### A computational survey of mean nearest-neighbour distance, work function, surface energy and density of states near the Fermi level in films that contain silicon

This table lists 13 films that contain silicon together with their mean nearest-neighbour distance, work function, surface energy and density of states near the Fermi level, each computed with r2SCAN as implemented in the unnamed plane-wave code.

\begin{tabular}{lrrrrrr}
\hline
crystal & crystal structure & film & mean nearest-neighbour distance (Å) & work function (eV) & surface energy (J/m²) & DOS within 0.2 eV of the Fermi level (states/eV per atom) \\
\hline
NiRuSi4(101) & P4/mmm & 6.4 Å & 2.3031 & 5.132 & 1.2 & 0.4 \\
RuSi(110) & CsCl type & 6.2 Å & 2.4867 & 4.875 & 1.8 & 0.4 \\
TiPtSi2(010) & Pmc2\_1 & 18.7 Å & 2.4015 & 4.845 & 1.4 & 0.5 \\
Ni2SiGe(100) & P2\_1 & 9.1 Å & 2.3272 & 4.692 & 0.6 & 0.3 \\
Si4C(010) & C2/m & 7.0 Å & 1.9823 & 4.691 & 1.2 & 0.1 \\
TiVSi4(010) & Amm2 & 6.9 Å & 2.4373 & 4.568 & 1.9 & 0.4 \\
ZrTiSi4(010) & Amm2 & 7.2 Å & 2.4850 & 4.412 & 2.0 & 0.6 \\
Si3Sn2Pb3(11-20) & P3m1 & 6.6 Å & 2.6674 & 4.343 & 0.3 & 0.3 \\
WMoSi4(100) & Cmmm & 6.7 Å & 2.5384 & 4.245 & 2.4 & 0.6 \\
TiNbSiGe(010) & Cm & 7.2 Å & 2.5825 & 4.202 & 1.7 & 0.6 \\
TiSi2(110) & Fddd & 8.2 Å & 2.4960 & 3.985 & 2.3 & 0.5 \\
TiSiGe(010) & Fdd2 & 10.8 Å & 2.5639 & 3.888 & 1.8 & 0.6 \\
LaRhSi3(100) & I4mm & 10.6 Å & 2.5180 & 3.845 & 1.2 & 0.3 \\
\hline
\end{tabular}

In broad terms, the surface energy tends to be higher where the density of states near the Fermi level is higher. One exception is TiNbSiGe(010) relative to TiVSi4(010). The density of states near the Fermi level is 0.6 states/eV per atom for TiNbSiGe(010) and 0.4 states/eV per atom for TiVSi4(010), but the surface energy of TiNbSiGe(010), 1.7 J/m², is lower than the 1.9 J/m² of TiVSi4(010). WMoSi4(100) shows the highest surface energy of the set (2.4 J/m²). At the other end lies Si3Sn2Pb3(11-20), with 0.3 J/m².